# Point defects in crystals that contain carbon: distance to the site's neighbours and density of states near the Fermi level

The table below lists the distance to the site's neighbours and density of states near the Fermi level of 10 point defects in crystals that contain carbon, calculated at the GFN1-xTB level with tblite.

| crystal | crystal structure | defect | mean distance to neighbours (Å) | DOS within 0.4 eV of the Fermi level (states/eV per atom) |
|---|---|---|---|---|
| Si4PbC5 | P3m1 | B-doped, cell of 30 atoms | 2.0264 | 0.16 |
| Si3Ge5C4 | Pm | 20% Ga | 2.1245 | 0.16 |
| Si3Ge3SnC | Pmm2 | Bi-doped, cell of 32 atoms | 2.6272 | 0.14 |
| Si5Ge3SnC3 | P3m1 | 6.67% Al | 2.0338 | 0.13 |
| Si3C | P-4m2 | As-doped, +1.2% biaxial strain in the (001) plane, cell of 32 atoms | 2.3699 | 0.13 |
| Ge3C | P3m1 | B-doped, cell of 36 atoms | 2.2220 | 0.12 |
| SiGe4C5 | Cm | Al-doped, cell of 30 atoms | 2.0532 | 0.10 |
| Si3Ge3C2 | R3m | Ga-doped, cell of 32 atoms | 2.4290 | 0.09 |
| Si6GeC5 | Cm | 16.7% Ga | 2.1035 | 0.07 |
| Si5GeSnC5 | P3m1 | In-doped, cell of 36 atoms | 2.2923 | 0.04 |

For this set of crystals, knowing the density of states near the Fermi level gives little guide to the distance to the site's neighbours.